I ran rVV10 calculations in the unnamed code for 19 point defects in crystals that contain antimony, and the table below gives the change in volume per atom and distance to the site's neighbours that came out of them.

| crystal | crystal structure | defect | change in volume (%) | mean distance to neighbours (Å) |
|---|---|---|---|---|
| Bi3SbTe5Se | Cm | Hg-doped, cell of 40 atoms | −0.243 | 3.291 |
| Bi4Sb2Te9 | C2/m | Sn-doped, cell of 30 atoms | −0.294 | 3.185 |
| SnSb2Te4 | R-3m | 14.3% Ga | −0.698 | 3.163 |
| Sb2TeSe2 | R3m | Cl-doped, cell of 35 atoms | 1.004 | 3.162 |
| BiSbTe3 | R3m | Ge-doped, cell of 35 atoms | −1.530 | 3.122 |
| Bi2Sb2Te5S | Cm | Cd-doped, cell of 30 atoms | −0.988 | 3.121 |
| GaGe2SbTe5 | P3m1 | In-doped, cell of 36 atoms | −0.318 | 3.099 |
| GeSb4Te7 | P-3m1 | Mg-doped, cell of 48 atoms | −1.021 | 3.042 |
| BiSb5Te6Se3 | Cm | Cd-doped, cell of 30 atoms | −0.983 | 3.018 |
| Ge2BiSbTe5 | R3m | Sc-doped, cell of 36 atoms | −0.742 | 3.003 |
| SnSb4Se7 | P-3m1 | As-doped, cell of 48 atoms | −0.695 | 2.967 |
| GeBi2Sb2Te7 | P3m1 | Hf-doped, cell of 36 atoms | 0.338 | 2.963 |
| GeSb2Te4 | R3m | B-doped, cell of 28 atoms | −1.062 | 2.921 |
| Sb2AsS2 | C2/m | Te-doped, cell of 30 atoms | 2.420 | 2.836 |
| SbAsSe3 | Pnma | Mg-doped, cell of 40 atoms | −0.964 | 2.745 |
| GeSb2Te3Se | R3m | P-doped, −1.5% biaxial strain in the (0001) plane, cell of 28 atoms | −0.842 | 2.712 |
| Al2SbP | P-4m2 | Ge-doped, cell of 32 atoms | −1.355 | 2.473 |
| Sb2S3 | Pnma | Ta-doped, cell of 40 atoms | 0.857 | 2.456 |
| GeSb2Se4 | R3m | Al-doped, cell of 28 atoms | 1.186 | 2.403 |

The change in volume per atom and the distance to the site's neighbours do not seem to be connected in any obvious way here. The change in volume per atom ranges from −1.530 % for Ge-doped BiSbTe3 up to 2.420 % for Te-doped Sb2AsS2. Among the crystals that contain sulfur, of which there are 3, the mean change in volume per atom comes to 0.763 %. The other crystals have a mean of −0.514 %.